**Overview of density of states near the Fermi level, change in volume per atom and substitution energy in gallium-doped crystals**

This table collects calculated density of states near the Fermi level, change in volume per atom and substitution energy for 12 gallium-doped crystals. The calculations used PBEsol and were carried out in the unnamed plane-wave code.

| crystal | crystal structure | defect | DOS within 0.4 eV of the Fermi level (states/eV per atom) | change in volume (%) | substitution energy (eV) |
|---|---|---|---|---|---|
| MgB2 | P6/mmm | Ga-doped, cell of 72 atoms | 0.23 | 2.08 | 2.0 |
| AlPt | P2_13 | Ga-doped, cell of 32 atoms | 0.20 | 0.94 | 2.3 |
| W2MoSi4Ge2 | Cm | Ga-doped, cell of 27 atoms | 0.20 | 0.58 | 0.5 |
| ZrHfSi2 | P2_1/m | Ga-doped, cell of 32 atoms | 0.30 | 0.50 | 0.5 |
| CoNiSi4 | P4/nmm | Ga-doped, cell of 48 atoms | 0.21 | 0.46 | 0.5 |
| Si2GeSnC2 | Imm2 | Ga-doped, cell of 30 atoms | 0.15 | 0.46 | 0.6 |
| Ti2SiGe | C2/m | Ga-doped, cell of 28 atoms | 0.63 | 0.19 | 0.2 |
| AlPt3 | P4/mbm | Ga-doped, cell of 32 atoms | 0.53 | 0.16 | 1.0 |
| Pt2SiGe | P2_1/m | Ga-doped, cell of 32 atoms | 0.25 | 0.14 | -0.2 |
| Al3Cu | C2/m | Ga-doped, cell of 36 atoms | 0.34 | 0.05 | 0.0 |
| CaSi2 | R-3m | Ga-doped, −1.2% biaxial strain in the (0001) plane, cell of 48 atoms | 0.22 | -0.04 | 0.3 |
| NiPdSiGe | Pmn2_1 | Ga-doped, cell of 32 atoms | 0.28 | -0.16 | -0.3 |

The largest and smallest values of substitution energy are found for Ga-doped AlPt (2.3 eV) and Ga-doped NiPdSiGe (-0.3 eV) respectively. Ranked by change in volume per atom, the crystals largely follow the same ranking in substitution energy, but the match is not exact. Compare Ga-doped W2MoSi4Ge2 and Ga-doped AlPt3: the change in volume per atom is 0.58 % for Ga-doped W2MoSi4Ge2 and 0.16 % for Ga-doped AlPt3, so Ga-doped W2MoSi4Ge2 has the larger change in volume per atom. Its substitution energy is nevertheless lower, at 0.5 eV against 1.0 eV. A further case concerns Ga-doped Pt2SiGe and Ga-doped CaSi2. Here Ga-doped Pt2SiGe has the larger change in volume per atom, 0.14 % against -0.04 % for Ga-doped CaSi2, and its substitution energy (-0.2 eV) is still lower than that of Ga-doped CaSi2 (0.3 eV). Splitting the table, the 8 crystals that contain silicon give a mean substitution energy of 0.3 eV and the others a mean of 1.3 eV.

All defects are neutral. Their energies refer to atoms exchanged with the pure elements.